**Results for crystals of space group Pmm2: lattice parameter a, effective electron mass and effective hole mass**

The table below lists the lattice parameter a, effective electron mass and effective hole mass of 9 crystals of space group Pmm2, as calculated with LDA in SIESTA 5.4.2.

| crystal | a (Å) | electron mass (mₑ) | hole mass (mₑ) |
|---|---|---|---|
| Ga2B2PN3 | 3.03 | 0.50 | 1.0 |
| SrCaAsI | 4.72 | 0.26 | 0.8 |
| YScIn2N4 | 3.30 | 0.25 | 0.7 |
| MgSn3O4 | 3.76 | 0.39 | 0.6 |
| Mg3CdTe2SeS | 4.34 | 0.18 | 0.6 |
| ScTaSn2O6 | 3.93 | 0.32 | 0.5 |
| YScAl2N4 | 3.04 | 0.33 | 0.4 |
| MgMnTeSe | 4.30 | 1.41 | 0.4 |
| BeCd2HgSe4 | 4.05 | 0.07 | 0.2 |

The largest effective hole mass in the table belongs to Ga2B2PN3 (1.0 mₑ). The smallest belongs to BeCd2HgSe4 (0.2 mₑ). Within this set of crystals, the lattice parameter a shows no evident dependence on the effective hole mass. The 3 crystals that contain selenium have a mean effective hole mass of 0.4 mₑ, compared with 0.7 mₑ for the remaining crystals.